The values below were calculated, not measured. They cover defect formation energy, maximum shift of a host atom and outward shift of the neighbours for 8 point defects in crystals that contain aluminium and were obtained with PBEsol in VASP 6.6.1.

```
crystal     crystal structure                                                                 defect  defect formation energy (eV)  max. shift of a host atom (Å)  mean outward shift of neighbours (Å)
Sc2AlGaS6                  R3                              S vacancy (site 2 of 2), cell of 29 atoms                           2.3                            0.9                                -0.102
AlGa3As2N2               Cmm2                                           Al vacancy, cell of 31 atoms                           2.4                            0.5                                 0.351
AlInSbAs                  R3m                                           Al vacancy, cell of 27 atoms                           1.0                            0.5                                -0.182
Zn2Al3GaO8                 Cm                      Al-on-Zn antisite (site 2 of 2), cell of 28 atoms                          -1.9                            0.2                                -0.150
Y2Al3N5                  R-3m                             Al vacancy (site 1 of 2), cell of 39 atoms                           8.1                            0.2                                 0.136
ZrAl2                P6_3/mmc                                           Zr vacancy, cell of 35 atoms                           1.5                            0.1                                 0.009
Sc2AlInN4                Pmm2  In vacancy, −1.6% biaxial strain in the (001) plane, cell of 31 atoms                           4.4                            0.1                                 0.030
TiAl3                    Cmmm                                    Al-on-Ti antisite, cell of 36 atoms                           1.4                            0.1                                 0.015
```

The outward shift of the neighbours ranged from -0.182 Å for the Al vacancy in AlInSbAs to 0.351 Å for the Al vacancy in AlGa3As2N2. On the whole, a higher defect formation energy went with a larger outward shift of the neighbours in this table. The S vacancy in Sc2AlGaS6 and the Al-on-Ti antisite in TiAl3 did not fit the tendency. The S vacancy in Sc2AlGaS6 had the higher defect formation energy, 2.3 eV against 1.4 eV, and still the smaller outward shift of the neighbours, -0.102 Å against 0.015 Å. The energies listed are for neutral defects, where atoms were exchanged with the pure elements.